# Crystals that contain lead compared by mean nearest-neighbour distance and elastic constant C11

The mean nearest-neighbour distance and elastic constant C11 of 13 crystals that contain lead were calculated with SevenNet-0 in SevenNet and are gathered in the table that follows. The mean atomic mass needs no calculation of this kind, since it is fixed by the formula of each crystal.

| crystal | mean nearest-neighbour distance (Å) | mean atomic mass (u) | C11 (GPa) |
|---|---|---|---|
| Ca2PbH6 (P-3m1) | 2.33 | 33 | 85.41 |
| PbAs2O6 (P-31m) | 1.95 | 50 | 227.81 |
| Mn6GaPbC2 (P4/mmm) | 2.11 | 63 | 179.36 |
| BaRu2PbO6 (P4/mmm) | 2.17 | 64 | 174.96 |
| WPb2TeO8 (I-4) | 1.98 | 71 | 99.01 |
| ZnAg2PbS4 (I-42m) | 2.44 | 77 | 62.75 |
| SnPbSO2 (P4/mmm) | 2.34 | 78 | 202.84 |
| Co3PbC (Pm-3m) | 2.11 | 79 | 210.56 |
| Ca2PbBr6 (P-3m1) | 3.09 | 85 | 43.46 |
| SnPb3S4 (P4/mmm) | 2.96 | 109 | 78.59 |
| LaAl2Pb2 (P-3m1) | 3.02 | 121 | 63.22 |
| Pb3SeS2 (P-3m1) | 3.03 | 127 | 74.57 |
| Pb2TeO (R-3m) | 2.87 | 139 | 57.18 |

On the whole, the mean nearest-neighbour distance runs against the elastic constant C11. Where the elastic constant C11 is higher, the mean nearest-neighbour distance is usually smaller. Not every pair follows it, however. For SnPbSO2 the elastic constant C11 is 202.84 GPa and for WPb2TeO8 it is 99.01 GPa, so SnPbSO2 has the higher elastic constant C11, but its mean nearest-neighbour distance of 2.34 Å is larger than the 1.98 Å found for WPb2TeO8. With an elastic constant C11 of 62.75 GPa for ZnAg2PbS4 and 63.22 GPa for LaAl2Pb2, the two are close in this respect, whereas the mean nearest-neighbour distance is 2.44 Å for ZnAg2PbS4 and 3.02 Å for LaAl2Pb2.

The calculations leave open whether all of these crystals can be prepared, and some of them exist only as computed structures.